**Debye temperature, minimum optical phonon frequency and volume per atom across crystals that contain palladium**

For 12 crystals that contain palladium, the table gives Debye temperature, minimum optical phonon frequency and volume per atom. Everything in it was computed with PET-MAD-S 1.6 in UPET.

```
crystal,structure,elastic Debye temperature (K),min. optical phonon at Γ (cm⁻¹),volume per atom (Å³)
CaPdBN,P4/nmm,485.41,114.68,13.43
PdPtSi2,Pmc2_1,353.85,46.53,14.94
CoPdSeO,R3m,337.80,97.14,13.81
Pd3PtGe4,Pm,292.26,71.87,16.26
SrPd2AsP,I4mm,292.21,56.51,18.81
Ba2PdH6,Cmce,291.60,56.81,14.13
PdMoS4,Imma,256.55,-200.45,19.23
LaPd3Se4,Pm-3n,238.12,12.48,22.00
Cu3Ag2PdSn2,Pm,227.41,54.51,15.94
PdTe2,Pa-3,161.00,51.92,25.29
ThPd,Pnma,146.80,38.12,24.15
YCdPd,half-Heusler,142.40,111.91,24.38
```

CaPdBN has the highest Debye temperature in the table (485.41 K), and YCdPd has the lowest Debye temperature (142.40 K). Crystals with a higher Debye temperature mostly have a smaller volume per atom, though not in every case. Pd3PtGe4 and Ba2PdH6 go against it. The Debye temperature of Pd3PtGe4 is higher than that of Ba2PdH6 (292.26 K and 291.60 K), but the volume per atom of Pd3PtGe4 is larger: 16.26 Å³ compared with 14.13 Å³.

Quick note on reading the table: a negative frequency there is really an imaginary one, and it means the structure is not stable in this form. Bear in mind that some of these crystals exist only on paper, and calculations like these don't show which ones can be made.